For 7 crystals with the antifluorite structure, densities of states near the Fermi level were calculated with PBEsol in FLEUR and are tabulated below. The calculations use structures previously relaxed with r2SCAN. The mean atomic mass requires no calculation beyond the formula.

| crystal | mean atomic mass (u) | DOS within 0.2 eV of the Fermi level (states/eV per atom) |
|---|---|---|
| Al2Cu | 39 | 0.281 |
| Al2Ir | 82 | 0.418 |
| Cu2Ge | 67 | 0.381 |
| Zn2Si | 53 | 0.222 |
| In2Pt | 142 | 0.385 |
| Be2Si | 15 | 0.146 |
| Be2Ge | 30 | 0.096 |

The density of states near the Fermi level is highest for Al2Ir, at 0.418 states/eV per atom, and lowest for Be2Ge, at 0.096 states/eV per atom. Where the mean atomic mass is higher, the density of states near the Fermi level is usually higher too. Counter to this, the density of states near the Fermi level of Zn2Si (0.222 states/eV per atom) is lower than that of Al2Cu (0.281 states/eV per atom), although Zn2Si has the higher mean atomic mass (53 u against 39 u).